### Computed formation energy, density and volume per atom for crystals that contain hafnium

Calculations with MACE-MPA-0, carried out in MACE, provided the formation energy, density and volume per atom of the 8 crystals that contain hafnium given in the table.

```
crystal        structure  formation energy (eV/atom)  density (g/cm³)  volume per atom (Å³)
ZrHf2TiO8            I-4                       -3.51             7.69                11.228
Zr2HfSnO8            I-4                       -3.09             7.18                11.711
Hf2Ta        cubic Laves                        0.52            14.55                20.458
KLaHf2O6           Fm-3m                       -3.37             7.47                14.018
KLaHfPbO6          F-43m                       -2.47             7.45                14.705
Hf2CoIr3Si4         C222                       -0.83            12.20                15.038
Hf2NbN3           I4/mmm                       -1.55            11.84                11.502
Hf2SiC            Pmc2_1                       -0.36            11.61                14.200
```

The volumes per atom and formation energies in the table are broadly correlated: crystals with a larger volume per atom mostly show a higher formation energy. Counter to this tendency, the formation energy of KLaHf2O6 (-3.37 eV/atom) is lower than that of Hf2NbN3 (-1.55 eV/atom), even though the volume per atom of KLaHf2O6 is larger (14.018 Å³ vs 11.502 Å³). When the crystals are divided according to whether they contain oxygen, the mean formation energy is -3.11 eV/atom for the 4 that do and -0.55 eV/atom for those that do not. The formation energy ranges from -3.51 eV/atom for ZrHf2TiO8 to 0.52 eV/atom for Hf2Ta.